### Table of films with (001) faces with computed density of states near the Fermi level, surface energy and net spin moment per atom

We computed density of states near the Fermi level, surface energy and net spin moment per atom with PBEsol in VASP 6.6.1 for 9 films with (001) faces, and the table gives the results.

```
crystal        crystal structure    film  DOS within 0.2 eV of the Fermi level (states/eV per atom)  surface energy (J/m²)  net moment per atom (μB)
Fe2CoNi(001)                Cmcm   8.1 Å                                                        0.9                   2.34                     1.946
MnFe2(001)                  Fmmm  17.9 Å                                                        1.2                   2.92                     1.687
FeCo(001)                   Imma  11.9 Å                                                        0.8                   2.60                     2.197
YCrO4(001)                I4_1/a   5.6 Å                                                        0.4                   0.71                     0.167
LaMnSi2(001)                Cmcm  10.0 Å                                                        0.6                   1.59                     0.534
CrCoSi2(001)                P2_1   9.0 Å                                                        0.6                   2.50                     0.430
Sr2VO4(001)               I4/mmm  18.9 Å                                                        0.4                   0.68                     0.104
Co(001)                      fcc  12.2 Å                                                        1.2                   2.92                     1.664
Nb2CrCN2(001)               Immm   4.6 Å                                                        0.6                   2.32                     0.428
```

Looking at the net spin moment per atom, FeCo(001) sits at the top with 2.197 μB, while Sr2VO4(001) is at the bottom with 0.104 μB. The density of states near the Fermi level and the net spin moment per atom move in the same direction for most of these crystals, with a higher density of states near the Fermi level generally meaning a larger net spin moment per atom.

The tendency does not hold for Co(001) compared with FeCo(001). Although the density of states near the Fermi level of Co(001) is higher, at 1.2 states/eV per atom against 0.8 states/eV per atom, its net spin moment per atom of 1.664 μB is smaller than the 2.197 μB of FeCo(001). Taking the 3 crystals that contain iron on their own gives a mean net spin moment per atom of 1.943 μB, against 0.554 μB for the others.